Using GPAW at the r2SCAN level, we have calculated the formation energy and minimum direct gap of 8 crystals that contain sulfur, and the table below sets them side by side. Only the mean atomic mass stands apart from the calculated values, because it is determined by the formula.

| crystal | structure | formation energy (eV/atom) | mean atomic mass (u) | minimum direct gap (eV) |
|---|---|---|---|---|
| Mg3Zn3Se5S | Cm | -1.1577 | 58.00 | 2.305 |
| In4TeSe2S | Fmm2 | -0.5102 | 97.11 | 0.149 |
| Zn3HgSe2S2 | Pmm2 | -0.7425 | 77.35 | 1.168 |
| Zn6TeSe3S2 | Pm | -0.8286 | 68.41 | 1.480 |
| Mg3ZnS4 | P4/mmm | -1.4414 | 33.32 | 2.208 |
| Ca4Te3S | Pm-3m | -1.9715 | 71.90 | 2.123 |
| Cd4Te2SeS | Pmm2 | -0.6486 | 101.98 | 0.903 |
| Ag5PS4Cl2 | Amm2 | -0.4045 | 64.12 | 2.122 |

The minimum direct gap is largest for Mg3Zn3Se5S, where it reaches 2.305 eV, and smallest for In4TeSe2S, where it comes to 0.149 eV. The table suggests that the mean atomic mass generally runs against the minimum direct gap: crystals whose minimum direct gap is larger mostly have a mean atomic mass that is lower. Mg3Zn3Se5S is one case that doesn't fit. Its minimum direct gap of 2.305 eV is larger than the 2.208 eV of Mg3ZnS4. Its mean atomic mass of 58.00 u is higher than the 33.32 u of Mg3ZnS4. If we separate out the 5 crystals that contain selenium, their mean minimum direct gap comes to 1.201 eV, compared with 2.151 eV for the others.